**Table of band gap and ionisation energy for films that contain oxygen**

For 11 films that contain oxygen, the table gives the band gap and ionisation energy as we calculate them with PBE+D3(BJ), using VASP 6.6.1. These calculations start from structures that we relax beforehand with PBEsol.

```
crystal,crystal structure,film,band gap (eV),ionisation energy (eV)
Bi2SO2(101),I4/mmm,3.6 Å,1.9,5.1
CO2(0001),P3_121,4.6 Å,5.5,9.3
SnO2(001),rutile,8.0 Å,0.5,6.3
Ba2PbO4(001),I4/mmm,13.3 Å,1.6,4.0
Al2O3(0001),R-3c,6.5 Å,5.1,7.1
LaAgO2(11-20),R-3m,7.6 Å,2.5,4.2
SiGeN2O(100),P2_1,4.8 Å,2.7,6.9
SiO2(110),I-42d,7.1 Å,3.6,8.1
Mg4CdO5(010),Immm,8.7 Å,2.2,5.0
SrMgO2(001),Pnma,10.8 Å,2.9,5.5
ZnO(001),rock salt,12.8 Å,0.8,5.1
```

The band gap is largest for CO2(0001), at 5.5 eV, and smallest for SnO2(001), at 0.5 eV. In most cases, a larger band gap goes with a higher ionisation energy. LaAgO2(11-20) and SnO2(001) go against this tendency. The band gap of LaAgO2(11-20) is larger (2.5 eV against 0.5 eV), yet its ionisation energy is lower (4.2 eV against 6.3 eV).